Calculated with PET-OMAD-S in UPET 0.3.1, the Young's modulus and Grüneisen parameter of 9 crystals of three elements are set out below.

```
crystal   structure  Young's modulus (GPa)  Grüneisen parameter at 300 K
MoTeS         F-43m                  43.27                           0.4
MgScAu2     Heusler                 102.43                           2.2
ScInAu2     Heusler                  81.51                           2.5
CaHgO2         R-3m                  73.86                           0.8
SrMg2Sb2      P-3m1                  62.47                           1.4
Si4GeC3       P-43m                 257.77                           0.4
GaAgO2         R-3m                 125.46                           1.4
Be2SeS        P-4m2                 138.66                           0.8
RuOs3Si4      Im-3m                 333.64                           2.4
```

In this table the Grüneisen parameter and the Young's modulus show no clear relation. The values of Young's modulus span the interval between MoTeS, with 43.27 GPa, and RuOs3Si4, with 333.64 GPa.